## Effective electron mass and mean nearest-neighbour distance computed for a set of crystals that contain indium

The table lists the effective electron mass and mean nearest-neighbour distance of 16 crystals that contain indium, calculated with r2SCAN in GPAW.

```
crystal            electron mass (mₑ)  mean nearest-neighbour distance (Å)
In2O3 (P-3m1)                   0.168                                2.155
AlGaIn2O6 (R3)                  0.250                                1.978
Al2InSbAs2 (Imm2)               0.092                                2.544
RbIn2AgBr8 (P-1)                0.405                                2.720
AlGaInAs3 (P3m1)                0.061                                2.482
InS (Pnnm)                      0.368                                2.522
AlIn2SbP2 (I-4m2)               0.099                                2.533
AlInO3 (R-3)                    0.302                                1.937
AlInO3 (R32)                    0.290                                1.974
InAgBr4 (P2_1/c)                0.565                                2.677
In2CdS4 (Ama2)                  0.218                                2.465
AlIn3AsP3 (P3m1)                0.100                                2.496
In3As2P (Imm2)                  0.027                                2.585
YSc2InN4 (P4mm)                 0.312                                2.238
KHf2InO6 (P4/mmm)               0.356                                2.185
AlGa3In2As6 (Cm)                0.056                                2.483
```

No clear relation between mean nearest-neighbour distance and effective electron mass was seen in this table. The mean effective electron mass was 0.067 mₑ for the 5 crystals that contain arsenic, and 0.303 mₑ for the rest.